The table gives calculated values for 8 crystals of three elements. It shows the minimum direct gap and effective hole mass. We used AK13 in VASP for all of them. The crystal structures were relaxed with HSE06 before these calculations.

| crystal | structure | minimum direct gap (eV) | hole mass (mₑ) |
|---|---|---|---|
| GaBiO3 | Cm | 4.133 | 1.33 |
| HgPbTe2 | P-4m2 | 1.216 | 0.84 |
| HgPbS2 | P-4m2 | 1.774 | 1.04 |
| AlInAs2 | P3m1 | 1.646 | 0.29 |
| InAlN2 | P3m1 | 1.804 | 0.66 |
| AlInP2 | P3m1 | 2.588 | 0.45 |
| InAlSb2 | P3m1 | 1.149 | 0.20 |
| CaSn2O5 | C2/c | 2.888 | 2.37 |

Of all the crystals, GaBiO3 has the largest minimum direct gap (4.133 eV). InAlSb2 has the smallest minimum direct gap (1.149 eV). Crystals with a larger minimum direct gap mostly have a larger effective hole mass as well. This is a trend, not a strict rule. AlInP2 does not fit the trend when compared with HgPbTe2. It has the larger minimum direct gap of the two (2.588 eV and 1.216 eV). However, its effective hole mass is smaller (0.45 mₑ and 0.84 mₑ).